Volume per atom, formation energy and density of crystals of space group P2/m that contain molybdenum

Calculations with SevenNet-0 in SevenNet gave the volume per atom, formation energy and density of 10 crystals of space group P2/m that contain molybdenum, which are collected in the table. The mean atomic mass in the table is not a result of the calculations. It follows directly from the chemical formula.

```
crystal    mean atomic mass (u)  volume per atom (Å³)  formation energy (eV/atom)  density (g/cm³)
CrMoSe2C2                  55.0                 14.68                       0.646             6.22
MnMo3N4                    49.9                  9.93                      -0.443             8.34
FeMo3N4                    50.0                  9.94                      -0.397             8.35
CrMo3N4                    49.5                  9.79                      -0.472             8.39
Al2WMo3                    87.6                 15.76                      -0.075             9.23
TiMo7                      89.9                 15.94                      -0.101             9.37
WMo7N8                     60.5                 10.22                      -0.447             9.83
HfMo3N4                    65.3                 10.45                      -0.718            10.38
WMo                       139.9                 16.11                      -0.018            14.42
W3Mo                      161.9                 16.16                      -0.027            16.63
```

The data show that a larger volume per atom is usually found alongside a higher formation energy. MnMo3N4 and HfMo3N4 do not follow the tendency. The formation energy is -0.443 eV/atom for MnMo3N4 and -0.718 eV/atom for HfMo3N4, so higher for MnMo3N4, while the volume per atom of MnMo3N4 (9.93 Å³) is smaller than that of HfMo3N4 (10.45 Å³). The formation energy ranges from -0.718 eV/atom for HfMo3N4 to 0.646 eV/atom for CrMoSe2C2. The mean formation energy is -0.495 eV/atom among the 5 crystals that contain nitrogen and 0.085 eV/atom among the remainder.